# Crystals of two elements: maximum zone-centre phonon frequency without LO shift, volume per atom and band gap

Please find below the maximum zone-centre phonon frequency without LO shift, volume per atom and band gap of 12 crystals of two elements, which I calculated with WC in GPAW 26.7.0. The mean atomic mass follows from the formula alone and was not calculated.

```
crystal     structure  max. phonon at Γ, no LO shift (cm⁻¹)  volume per atom (Å³)  band gap (eV)  mean atomic mass (u)
LiH         rock salt                                   620                 8.115            2.8                  3.97
Li2O     antifluorite                                   530                 8.358            4.8                  9.96
AlP       zinc blende                                   435                20.496            1.5                 28.98
ZnO         rock salt                                   239                 9.708            0.9                 40.69
SiGe         wurtzite                                   407                21.409            0.4                 50.36
AlAs      zinc blende                                   354                22.940            1.3                 50.95
NbN         rock salt                                   401                10.487            0.0                 53.46
CdO       zinc blende                                   334                16.099            0.0                 64.20
MgIn        CsCl type                                   173                22.627            0.0                 69.56
Ag3P        ReO3 type                                   370                26.435            1.1                 88.65
PdSe        NiAs type                                   190                17.987            0.0                 92.70
TaPt        CsCl type                                    34                16.679            0.0                188.01
```

The mean atomic mass and the band gap tend to move in opposite directions: crystals with a higher mean atomic mass mostly show a smaller band gap. This does not hold for Ag3P and NbN. The mean atomic mass of Ag3P is higher, at 88.65 u against 53.46 u, but its band gap is larger, at 1.1 eV against 0.0 eV.

It should be kept in mind that WC usually underestimates band gaps compared with measurement.